Computed maximum zone-centre phonon frequency without LO shift, minimum optical phonon frequency and density for a set of crystals of space group P6_3mc

Listed below are 19 crystals of space group P6_3mc with their maximum zone-centre phonon frequency without LO shift, minimum optical phonon frequency and density, calculated in UPET at the PET-OMAD-S level.

| crystal | max. phonon at Γ, no LO shift (cm⁻¹) | min. optical phonon at Γ (cm⁻¹) | density (g/cm³) |
|---|---|---|---|
| MgZnSe2 | 325.6 | 31.75 | 4.2 |
| ScCdGe | 232.3 | 53.88 | 6.6 |
| ZnO | 536.2 | 61.96 | 5.7 |
| CdS | 292.0 | 32.40 | 4.8 |
| VSiC2 | 757.6 | 118.08 | 3.9 |
| ZnTe | 196.9 | 34.01 | 5.7 |
| LiBeSb | 454.5 | 94.76 | 4.6 |
| KSnBi | 145.5 | 26.84 | 5.4 |
| NbAlC2 | 779.8 | 93.53 | 4.6 |
| NbC | 671.5 | 104.17 | 6.8 |
| ScTaInC | 604.7 | 49.16 | 9.0 |
| ZnSe | 234.0 | 43.41 | 5.4 |
| MgHgS2 | 371.1 | 21.65 | 5.0 |
| KSnP | 302.3 | 39.96 | 3.6 |
| Cd4HgS5 | 293.4 | 13.97 | 5.4 |
| SiGe | 477.6 | 50.46 | 3.9 |
| NaHgP | 236.7 | 23.23 | 5.6 |
| Mg2Pt3O8 | 651.2 | 62.54 | 8.6 |
| MgZnCdTe3 | 275.1 | 18.35 | 5.1 |

In most cases, a higher minimum optical phonon frequency goes with a higher maximum zone-centre phonon frequency without LO shift. Compared with MgHgS2, ScCdGe has a higher minimum optical phonon frequency (53.88 cm⁻¹ against 21.65 cm⁻¹) but a maximum zone-centre phonon frequency without LO shift that is lower (232.3 cm⁻¹ against 371.1 cm⁻¹). This pair runs against the tendency. In the table, the maximum zone-centre phonon frequency without LO shift of NbAlC2 (779.8 cm⁻¹) is the highest, and that of KSnBi (145.5 cm⁻¹) the lowest. LiBeSb and NbAlC2 have nearly the same minimum optical phonon frequency (94.76 cm⁻¹ and 93.53 cm⁻¹) but clearly different maximum zone-centre phonon frequencies without LO shift (454.5 cm⁻¹ and 779.8 cm⁻¹). The mean maximum zone-centre phonon frequency without LO shift is 703.4 cm⁻¹ among the 4 crystals that contain carbon and 335.0 cm⁻¹ among the others.